Crystals that contain oxygen: volume per atom, band gap and formation energy

Calculations with PBEsol in SIESTA gave volume per atom, band gap and formation energy for 12 crystals that contain oxygen, as tabulated below. Calculations with PBEsol usually give band gaps below the measured ones. These calculations do not show whether all of these crystals can be made. Some exist only on paper.

```json
[
  {"crystal": "ZrHfV2O8 (C222)", "volume per atom (Å³)": 12.323, "band gap (eV)": 0.000, "formation energy (eV/atom)": -2.98},
  {"crystal": "KNaNb2O6 (P4/mmm)", "volume per atom (Å³)": 12.522, "band gap (eV)": 1.432, "formation energy (eV/atom)": -2.67},
  {"crystal": "MgZnSi2O6 (Cm)", "volume per atom (Å³)": 10.130, "band gap (eV)": 3.523, "formation energy (eV/atom)": -2.62},
  {"crystal": "TiNbO4 (I-4m2)", "volume per atom (Å³)": 12.155, "band gap (eV)": 0.000, "formation energy (eV/atom)": -2.90},
  {"crystal": "Ag3AsO4 (P-43n)", "volume per atom (Å³)": 14.239, "band gap (eV)": 0.000, "formation energy (eV/atom)": -0.56},
  {"crystal": "Ag3IO (Pm-3m)", "volume per atom (Å³)": 19.020, "band gap (eV)": 0.000, "formation energy (eV/atom)": -0.15},
  {"crystal": "ReMoO6 (P6/mmm)", "volume per atom (Å³)": 14.744, "band gap (eV)": 0.000, "formation energy (eV/atom)": -1.86},
  {"crystal": "ScNbPb2O6 (P4/mmm)", "volume per atom (Å³)": 13.355, "band gap (eV)": 1.269, "formation energy (eV/atom)": -2.43},
  {"crystal": "ScGaO3 (R3m)", "volume per atom (Å³)": 11.612, "band gap (eV)": 1.983, "formation energy (eV/atom)": -2.59},
  {"crystal": "Na2TaBiO6 (P4/mmm)", "volume per atom (Å³)": 13.568, "band gap (eV)": 0.000, "formation energy (eV/atom)": -1.82},
  {"crystal": "WO3 (P-42_1m)", "volume per atom (Å³)": 13.860, "band gap (eV)": 0.898, "formation energy (eV/atom)": -2.25},
  {"crystal": "Lu4O (Pm-3m)", "volume per atom (Å³)": 21.069, "band gap (eV)": 0.000, "formation energy (eV/atom)": -1.17}
]
```

Formation energy is highest for Ag3IO (-0.15 eV/atom) and lowest for ZrHfV2O8 (-2.98 eV/atom). In most pairs of crystals, the one with the higher formation energy also has the larger volume per atom. MgZnSi2O6 and ZrHfV2O8 run against this tendency. MgZnSi2O6 has the higher formation energy, -2.62 eV/atom against -2.98 eV/atom, yet its volume per atom is smaller: 10.130 Å³ against 12.323 Å³. The same deviation appears for ScGaO3 and KNaNb2O6. With -2.59 eV/atom against -2.67 eV/atom, the formation energy of ScGaO3 is higher. Its volume per atom, 11.612 Å³, is nevertheless smaller than that of KNaNb2O6, 12.522 Å³. Mean formation energy is -2.67 eV/atom for the 3 crystals that contain niobium and -1.78 eV/atom for the rest.